Listed below are 10 crystals that contain lithium with their basal-plane phonon-limited resistivity at 300 K, formation energy and c-axis product of resistivity and mean free path, each worked out in the unnamed plane-wave code with PBEsol.

| crystal | structure | basal-plane phonon-limited resistivity at 300 K (μΩ cm) | formation energy (eV/atom) | c-axis product of resistivity and mean free path (×10⁻¹⁶ Ω m²) |
|---|---|---|---|---|
| Li2F | CdI2 type | 6.1 | −1.870 | 214.8 |
| Li2PdH2 | I4/mmm | 7.5 | −0.456 | 329.2 |
| LiAuGe | P6_3/mmc | 21.2 | −0.396 | 9.1 |
| LiCu2P2 | I4/mmm | 10.7 | −0.363 | 16.3 |
| Li3Ga2 | R-3m | 10.5 | −0.340 | 17.9 |
| LiZnGe | P6_3mc | 31.2 | −0.206 | 6.3 |
| LiAgGe | P6_3/mmc | 23.6 | −0.189 | 9.0 |
| Li2YB2C | I4/mmm | 27.9 | −0.180 | 33.4 |
| Li3Zn2 | R-3m | 11.2 | −0.156 | 15.3 |
| BaLi5 | P6/mmm | 78.1 | 0.020 | 10.4 |

- Looking down the c-axis product of resistivity and mean free path column, the largest value belongs to Li2PdH2 (329.2 ×10⁻¹⁶ Ω m²) and the smallest to LiZnGe (6.3 ×10⁻¹⁶ Ω m²).
- On the whole, crystals with a higher basal-plane phonon-limited resistivity at 300 K have a smaller c-axis product of resistivity and mean free path, though not every pair follows this.
- Not every crystal fits, though. Li2YB2C has a higher basal-plane phonon-limited resistivity at 300 K than Li3Zn2 (27.9 μΩ cm against 11.2 μΩ cm), yet a larger c-axis product of resistivity and mean free path (33.4 ×10⁻¹⁶ Ω m² against 15.3 ×10⁻¹⁶ Ω m²).
- BaLi5 is a further exception. Its basal-plane phonon-limited resistivity at 300 K is higher than that of LiAgGe (78.1 μΩ cm against 23.6 μΩ cm), yet its c-axis product of resistivity and mean free path is larger than that of LiAgGe (10.4 ×10⁻¹⁶ Ω m² against 9.0 ×10⁻¹⁶ Ω m²).